Calculated densities of states near the Fermi level: crystals of space group P-3m1

Calculated densities of states near the Fermi level of 17 crystals of space group P-3m1 are given below. Method: PBE. Program: CP2K. Structures: relaxed with LDA prior to these calculations. The column of mean atomic mass follows directly from each formula.

```
crystal   mean atomic mass (u)  DOS within 0.2 eV of the Fermi level (states/eV per atom)
Sc2VN3                    30.5                                                      0.267
LiFeS2                    31.7                                                      1.105
TiMoN2                    43.0                                                      0.264
Co2PdSi6                  43.6                                                      0.261
Ti3WN4                    47.9                                                      0.593
TiMo3N4                   49.0                                                      0.399
CrWMo2N4                  60.5                                                      0.462
TaVCrC                    74.0                                                      0.699
Ta2NbC3                   81.8                                                      0.292
CaZn2Sb2                  82.9                                                      0.044
Hf3CN2                    95.9                                                      0.256
Ta3WN4                    97.8                                                      0.238
Ta3SiB2                   98.8                                                      0.380
Nb2Te                    104.5                                                      0.985
AgAuSn2                  135.6                                                      0.342
Ta2Te                    163.2                                                      0.819
W2Te                     165.1                                                      0.850
```

LiFeS2 has the highest density of states near the Fermi level in the table (1.105 states/eV per atom), CaZn2Sb2 the lowest (0.044 states/eV per atom). The data show no clear dependence of density of states near the Fermi level on mean atomic mass. The 3 crystals that contain tellurium have a mean density of states near the Fermi level of 0.885 states/eV per atom, the others one of 0.400 states/eV per atom.